### Films with (010) faces: calculated surface energy and ionisation energy

The table below lists the calculated surface energy and ionisation energy of 17 films with (010) faces. All values were obtained with r2SCAN in GPAW 26.7.0.

\begin{tabular}{lrrrr}
\hline
crystal & crystal structure & film & surface energy (J/m²) & ionisation energy (eV) \\
\hline
AlBN2(010) & Cm & 4.0 Å & 2.78 & 4.93 \\
AlB2N3(010) & Cc & 8.0 Å & 2.40 & 5.46 \\
ZrHfO4(010) & Pc & 10.1 Å & 2.01 & 7.34 \\
B4PN3(010) & Cm & 4.1 Å & 1.53 & 6.05 \\
In3AsP2(010) & Imm2 & 6.3 Å & 0.75 & 5.23 \\
AlIn2AsP2(010) & Cm & 10.3 Å & 0.74 & 5.47 \\
HgP4(010) & P2\_1/c & 13.0 Å & 0.73 & 5.07 \\
AlGaInAs3(010) & Imm2 & 10.3 Å & 0.71 & 5.22 \\
GaInTeS2(010) & Imm2 & 7.5 Å & 0.41 & 5.39 \\
BiSeI(010) & Pnma & 6.3 Å & 0.37 & 5.77 \\
Al2AsN(010) & Cm & 3.6 Å & 0.36 & 5.78 \\
Ge2TeSe(010) & Cm & 12.1 Å & 0.31 & 5.01 \\
MgCd2Te2Se(010) & Cm & 4.5 Å & 0.28 & 5.98 \\
Cd2HgTe2S(010) & Imm2 & 6.7 Å & 0.27 & 5.39 \\
MgPbS2(010) & Pmmn & 8.5 Å & 0.27 & 4.67 \\
Ag2S(010) & Cmcm & 13.9 Å & 0.27 & 6.08 \\
InI(010) & Cmcm & 12.4 Å & 0.10 & 4.83 \\
\hline
\end{tabular}

Of all the entries, AlBN2(010) reaches the highest surface energy, 2.78 J/m², whereas InI(010) shows the lowest, 0.10 J/m². Within this table, the surface energy and the ionisation energy show no clear relation to each other. Averaged over the 3 crystals that contain boron, the surface energy is 2.24 J/m², compared with 0.54 J/m² for the remaining ones.